Calculated electron affinity, minimum direct gap and ionisation energy for films with (11-20) faces

This table holds calculated electron affinity, minimum direct gap and ionisation energy for 9 films with (11-20) faces. The method is LDA, and the program is CP2K. Structure relaxation was done separately, with PBE.

| crystal | crystal structure | film | electron affinity (eV) | minimum direct gap (eV) | ionisation energy (eV) |
|---|---|---|---|---|---|
| ScInCdO4(11-20) | R3m | 7.0 Å | 4.64 | 1.376 | 6.00 |
| Cu3Ag2BrCl4(11-20) | R3m | 7.9 Å | 4.56 | 1.167 | 5.73 |
| MgZnSe2(11-20) | R3m | 16.6 Å | 4.29 | 1.698 | 5.98 |
| Al2SbP(11-20) | R3m | 4.1 Å | 3.86 | 1.917 | 5.70 |
| SiSn(11-20) | P3m1 | 8.5 Å, H-capped | 3.67 | 1.074 | 4.60 |
| Tl3ICl2(11-20) | P-6m2 | 6.9 Å | 3.38 | 2.283 | 5.66 |
| K4ZnP2(11-20) | R-3m | 11.3 Å | 2.44 | 0.490 | 2.92 |
| ScAlN2(11-20) | P3m1 | 6.7 Å | 2.39 | 2.258 | 4.65 |
| Y2O3(11-20) | P-3m1 | 9.2 Å | 1.87 | 2.741 | 4.57 |

The electron affinity ranges from 1.87 eV for Y2O3(11-20) up to 4.64 eV for ScInCdO4(11-20). Crystals with a higher ionisation energy mostly have a larger electron affinity too. Compare MgZnSe2(11-20) and Cu3Ag2BrCl4(11-20). The ionisation energy of MgZnSe2(11-20) is higher, 5.98 eV against 5.73 eV, but its electron affinity is smaller: 4.29 eV against 4.56 eV. SiSn(11-20) and Y2O3(11-20) have nearly the same ionisation energy, 4.60 eV and 4.57 eV, but clearly different electron affinities: 3.67 eV against 1.87 eV.